The following table gives the density and minimum optical phonon frequency of 6 crystals of space group P4/nmm, as calculated with WC in SIESTA.

```
crystal  density (g/cm³)  min. optical phonon at Γ (cm⁻¹)
MgAlSi              2.43                              135
KCdSb               4.84                               33
NaCuSe              4.94                               45
NaAgSe              5.45                               55
NaAuSe              7.85                              -67
PtSO               10.72                             -345
```

The density ranged from 2.43 g/cm³ for MgAlSi to 10.72 g/cm³ for PtSO. A tendency was apparent for the density to be lower in crystals whose minimum optical phonon frequency was higher. A comparison of NaAgSe and KCdSb gave a contrary result: NaAgSe had a higher minimum optical phonon frequency (55 cm⁻¹, against 33 cm⁻¹ for KCdSb), but its density was higher (5.45 g/cm³, against 4.84 g/cm³).

Where a frequency in the table appeared as a negative number, it stood for an imaginary frequency, and the structure was therefore not stable in that form.